Table of crystals that contain zirconium with volume per atom and density

The following table holds volume per atom and density of 11 crystals that contain zirconium, as computed with PBEsol in GPAW. Unlike the other columns, the mean atomic mass is read off the formula rather than computed.

| crystal | structure | volume per atom (Å³) | mean atomic mass (u) | density (g/cm³) |
|---|---|---|---|---|
| ZrTe2 | CdI2 type | 28.2 | 115.47 | 6.8 |
| ZrHf2NbSe8 | P-4m2 | 22.5 | 97.74 | 7.2 |
| Zr4AlIn | P-6m2 | 20.7 | 84.45 | 6.8 |
| Zr3TiSi4 | Pm | 16.6 | 54.23 | 5.4 |
| ZrTaInC | P-6m2 | 16.3 | 99.75 | 10.1 |
| ZrRuP | P-62m | 14.9 | 74.42 | 8.3 |
| CaZrSnPbO6 | F-43m | 13.5 | 55.32 | 6.8 |
| Ce2ZrO6 | P-3m1 | 12.3 | 51.94 | 7.0 |
| ZrGeSn2O8 | Pm | 11.6 | 44.11 | 6.3 |
| ZrTaN2 | P4/mmm | 11.0 | 75.05 | 11.3 |
| ZrFe2C | Heusler | 10.9 | 53.73 | 8.2 |

ZrTe2 has the largest volume per atom in the table, at 28.2 Å³, and ZrFe2C the smallest, at 10.9 Å³. We see a general tendency for a higher mean atomic mass to go with a larger volume per atom. Not every pair follows the pattern. For ZrTaN2 and Zr3TiSi4, the mean atomic masses are 75.05 u and 54.23 u, so ZrTaN2 has the higher mean atomic mass, yet the volumes per atom are 11.0 Å³ and 16.6 Å³, and the volume per atom of ZrTaN2 is the smaller one.